Computed change in volume per atom, substitution energy and maximum gap near the Fermi level for germanium-doped crystals

For 6 germanium-doped crystals, the change in volume per atom, substitution energy and maximum gap near the Fermi level were obtained from PBEsol calculations in the unnamed plane-wave code and are collected in the following table.

```
crystal  crystal structure                      defect  change in volume (%)  substitution energy (eV)  max. gap near the Fermi level (eV)
AlN               wurtzite  Ge-doped, cell of 48 atoms                   3.7                      8.19                                 2.1
Al2O3                 C2/m  Ge-doped, cell of 60 atoms                   1.1                      5.62                                 3.0
B                     R-3m  Ge-doped, cell of 48 atoms                   3.1                      4.26                                 0.9
AlCuS2               I-42d  Ge-doped, cell of 32 atoms                   1.2                      2.71                                 0.7
KInP2S7                 C2  Ge-doped, cell of 33 atoms                   0.8                      0.88                                 1.9
ZnSiP2               I-42d  Ge-doped, cell of 32 atoms                   0.6                      0.45                                 1.2
```

Of all entries, Ge-doped AlN shows the highest substitution energy (8.19 eV) and Ge-doped ZnSiP2 the lowest (0.45 eV). In most cases, the substitution energy is higher where the change in volume per atom is larger. An exception is found for Ge-doped B and Ge-doped Al2O3. The change in volume per atom of Ge-doped B is larger (3.1 % against 1.1 %), yet its substitution energy is lower (4.26 eV against 5.62 eV). When the crystals are grouped, the 3 that contain aluminium show a mean substitution energy of 5.51 eV, while the remainder show 1.86 eV.

The energies reported for the defects, which are all neutral, correspond to the exchange of atoms with the pure elements.